With PBEsol in VASP 6.6.1, we calculate the Debye temperature, mean nearest-neighbour distance and Young's modulus of 14 crystals of space group I-4 and list them below.

```
crystal,elastic Debye temperature (K),mean nearest-neighbour distance (Å),Young's modulus (GPa)
GaInB2N4,790.17,1.7126,374.3
SiGeSn2O8,465.97,1.7873,157.5
AlGa4N5,654.27,1.9178,275.1
LiGeBS4,356.76,2.0363,57.9
K2BaGeO4,171.03,2.1037,19.6
BaSrHfTiO6,535.38,2.1354,254.1
MgCdSi2P4,410.11,2.3230,94.6
Mg2SiGeP4,410.63,2.3305,81.6
Mg2SiSnAs4,276.65,2.4574,63.3
GaInCdSe4,204.18,2.4830,47.0
InTlAg2S4,190.49,2.4972,42.1
Ga4InSb4P,262.12,2.5318,79.1
GaInAg2Te4,173.56,2.6877,43.4
In2CdTe4,159.02,2.8092,36.3
```

On the whole, the crystals with the larger mean nearest-neighbour distance have the lower Debye temperature. Mg2SiSnAs4 and K2BaGeO4 break the tendency. The mean nearest-neighbour distance is larger for Mg2SiSnAs4 (2.4574 Å, against 2.1037 Å), while the Debye temperature is higher for Mg2SiSnAs4 (276.65 K, against 171.03 K).